A table of surface energy and mean nearest-neighbour distance for films with (001) faces that contain iron

For 15 films with (001) faces that contain iron, the surface energy and mean nearest-neighbour distance given below were calculated with PET-OMat-S in UPET 0.3.1.

```
crystal,crystal structure,film,surface energy (J/m²),mean nearest-neighbour distance (Å)
MnAl2FeSn2(001),P-4m2,12.0 Å,0.707,2.60
FeMo2(001),Fmmm,12.9 Å,2.881,2.58
FeNi2(001),I4/mmm,21.2 Å,2.304,2.48
MnFe2Ni3(001),P2/m,12.2 Å,2.118,2.48
Fe2Ni3(001),Immm,19.0 Å,2.454,2.47
FeCo2(001),I4/mmm,21.3 Å,2.687,2.46
Fe(001),bcc,14.2 Å,2.666,2.45
FeSb2(001),Pnnm,5.0 Å,0.781,2.45
FeCo4(001),Immm,18.9 Å,2.417,2.44
MnFe2Co2(001),C2/m,8.9 Å,2.739,2.42
Fe2Co3(001),I4/mmm,21.3 Å,2.553,2.42
FeAs4(001),C2/c,14.8 Å,0.498,2.34
FeCoP(001),Pnma,6.5 Å,1.986,2.21
FeB(001),Cmcm,5.9 Å,3.036,1.93
FeB4(001),Pnnm,9.0 Å,2.502,1.75
```

The surface energy ranges from 0.498 J/m² for FeAs4(001) to 3.036 J/m² for FeB(001). No consistent trend links the surface energy to the mean nearest-neighbour distance here. Although the mean nearest-neighbour distance is almost equal for the two crystals (2.48 Å for FeNi2(001), 2.45 Å for FeSb2(001)), they differ clearly in surface energy (2.304 J/m² against 0.781 J/m²).